# Crystals that contain sulfur, calculated band gaps

Using GPAW with PBE0@PBE, we computed the band gaps of 17 crystals that contain sulfur. The table gives the values. We did not relax the structures again. They had been relaxed earlier with PBE. We did not compute the mean atomic mass. It was obtained from the chemical formula.

\begin{tabular}{lrr}
\hline
crystal & mean atomic mass (u) & band gap (eV) \\
\hline
Li8S3O (Pm-3m) & 14 & 4.74 \\
CdSO4 (Cmcm) & 35 & 5.46 \\
Cd2SeSO8 (C2/m) & 39 & 4.55 \\
MgCdS2 (P3m1) & 50 & 3.56 \\
Al2HgS4 (spinel) & 55 & 2.96 \\
BaSr7Zn4S12 (Pm) & 58 & 4.10 \\
Mg3Cd3Se4S2 (Cm) & 66 & 3.03 \\
HfS2 (P2\_1/c) & 81 & 2.52 \\
ZnCd3Se3S (Pm) & 84 & 2.24 \\
Na2Bi2TeS3 (Cm) & 86 & 2.34 \\
Cd3HgSeS3 (P3m1) & 89 & 1.59 \\
CsLuS2 (R-3m) & 93 & 3.83 \\
SnPb2S4 (Ama2) & 94 & 3.12 \\
Pb6SeS5 (C2/m) & 124 & 1.51 \\
Pb10TeSeS8 (P-1) & 127 & 1.58 \\
Au2S (Pn-3m) & 142 & 3.55 \\
Pb3TeSeS (Imm2) & 143 & 1.65 \\
\hline
\end{tabular}

- Crystals with a larger band gap mostly had a lower mean atomic mass, though not in every case.
- The trend did not hold for Au2S and ZnCd3Se3S: Au2S had the larger band gap (3.55 eV, against 2.24 eV for ZnCd3Se3S), but its mean atomic mass, 142 u, was higher than that of ZnCd3Se3S, 84 u.
- At the top of the range for band gap was CdSO4 with 5.46 eV. At the bottom was Pb6SeS5 with 1.51 eV.